### Results for crystals that contain copper: densities of states near the Fermi level

For 12 crystals that contain copper I calculated the densities of states near the Fermi level with WC, using Quantum ESPRESSO 7.5, and the following table sets out the results. The crystal structures had been relaxed beforehand with a different method, PBE. The column with the mean atomic mass needs no calculation, since the formula already fixes it.

| crystal | structure | DOS within 0.2 eV of the Fermi level (states/eV per atom) | mean atomic mass (u) |
|---|---|---|---|
| Al3Co2CuRu2 | P2/m | 0.9 | 58.06 |
| NbAlNiCu | P4mm | 0.8 | 60.53 |
| RbTaCuN2 | P-4m2 | 0.6 | 71.60 |
| MgCuP | P-62m | 0.0 | 39.61 |
| Ni2CuO3 | P-3m1 | 0.5 | 38.15 |
| TiCuSb | P6_3/mmc | 1.2 | 77.72 |
| Ti6CoCu | P-6m2 | 1.4 | 51.21 |
| In3CuAg2Sn2 | Pm | 0.4 | 107.65 |
| Cu2Sb | P4/nmm | 0.3 | 82.95 |
| Co2NiCu3 | P4/mmm | 1.1 | 61.20 |
| RbMnCuN2 | P-4m2 | 0.4 | 46.39 |
| Ba3Cu2As4 | C2/m | 0.6 | 93.20 |

Here density of states near the Fermi level and mean atomic mass do not follow each other in any obvious way. I find the highest density of states near the Fermi level for Ti6CoCu, at 1.4 states/eV per atom, and the lowest for MgCuP, at 0.0 states/eV per atom.